I have now computed density of states near the Fermi level, layer spacing and mean nearest-neighbour distance for 8 sheets that contain sulfur with rev-vdW-DF2, running VASP 6.6.1, and the results are collected in the following table.

```
crystal                           form  DOS within 0.2 eV of the Fermi level (states/eV per atom)  layer spacing (Å)  mean nearest-neighbour distance (Å)
ZrPtTe2S2                     2 layers                                                        0.3             6.2512                               2.5543
NiSO            turned 180°, O over Ni                                                        0.4             4.6309                               2.0474
GeSb2S4    parallel, S over a deeper S                                                        0.1            12.7127                               2.6580
Hf2TeSe2S                     2 layers                                                        0.1             6.3618                               2.6364
Ni2SeS                        5 layers                                                        1.2             4.8644                               2.2388
MnGa2S4                       2 layers                                                        0.3            12.1712                               2.3228
Cu2TeS                        3 layers                                                        0.7             5.6286                               2.3834
MgSiS3           turned 180°, S over S                                                        0.3             9.5563                               2.3754
```

The layer spacing ranges from 4.6309 Å for NiSO to 12.7127 Å for GeSb2S4. Broadly, a crystal with a larger layer spacing has a lower density of states near the Fermi level in these results. The trend does not hold for MnGa2S4 and Hf2TeSe2S. Although the layer spacing of MnGa2S4 is larger (12.1712 Å compared with 6.3618 Å), its density of states near the Fermi level of 0.3 states/eV per atom is higher than the 0.1 states/eV per atom of Hf2TeSe2S.